Calculated data: formation energy and density of states near the Fermi level of 10 crystals of space group R-3. Method: PBEsol. Program: Quantum ESPRESSO. The mean atomic mass is given for reference. It follows directly from the formula.

| crystal | mean atomic mass (u) | formation energy (eV/atom) | DOS within 0.2 eV of the Fermi level (states/eV per atom) |
|---|---|---|---|
| WMo6 | 108.51 | 0.00 | 0.61 |
| Li2NbOsS6 | 48.94 | -0.67 | 0.71 |
| La2CdMoO6 | 58.22 | -2.50 | 0.39 |
| TiFeO3 | 30.34 | -2.30 | 0.39 |
| Li2MoGeS6 | 37.48 | -0.51 | 0.27 |
| LiPtF6 | 39.50 | -1.72 | 0.97 |
| MgGeSe3 | 66.77 | -0.52 | 0.11 |
| La2PtSiO6 | 59.70 | -2.47 | 0.77 |
| CaLa2BiO6 | 62.29 | -2.59 | 0.50 |
| NbAg2OsO6 | 59.49 | -1.28 | 0.41 |

In this table, density of states near the Fermi level and formation energy show no clear relation. Mean formation energy: -2.23 eV/atom for the 5 crystals that contain oxygen, -0.68 eV/atom for the rest.